Computed values: band gaps of crystals that contain rubidium

Calculations with GLLB-SC in GPAW gave the band gaps of 15 crystals that contain rubidium. These values are collected in the table. The geometries were not relaxed in these runs. They had been relaxed with r2SCAN before. Mean atomic mass depends only on the formula. It is not a result of the calculations.

| crystal | mean atomic mass (u) | band gap (eV) |
|---|---|---|
| Rb2SnI6 (Fm-3m) | 117 | 0.73 |
| RbInTe2 (I4/mcm) | 114 | 2.13 |
| Rb2PbCl6 (Fm-3m) | 66 | 2.81 |
| RbPbBr3 (cubic perovskite) | 106 | 2.92 |
| RbScTi2O6 (I-42m) | 32 | 3.90 |
| RbYS2 (R-3m) | 60 | 4.57 |
| Rb2S (antifluorite) | 68 | 5.49 |
| RbScHf2O6 (Amm2) | 58 | 6.39 |
| Rb4SiO4 (P-1) | 48 | 6.75 |
| Rb2KAsF6 (Fm-3m) | 40 | 7.31 |
| RbI (rock salt) | 106 | 7.32 |
| RbAsF6 (R-3) | 34 | 9.51 |
| Rb2GeF6 (Fm-3m) | 40 | 11.01 |
| Rb2KScF6 (Fm-3m) | 37 | 11.97 |
| Rb2KAlF6 (Fm-3m) | 35 | 12.62 |

Where the mean atomic mass is higher, the band gap is mostly smaller. RbI is an exception. Its mean atomic mass is higher than that of RbScTi2O6, 106 u against 32 u. Yet its band gap is larger, 7.32 eV against 3.90 eV.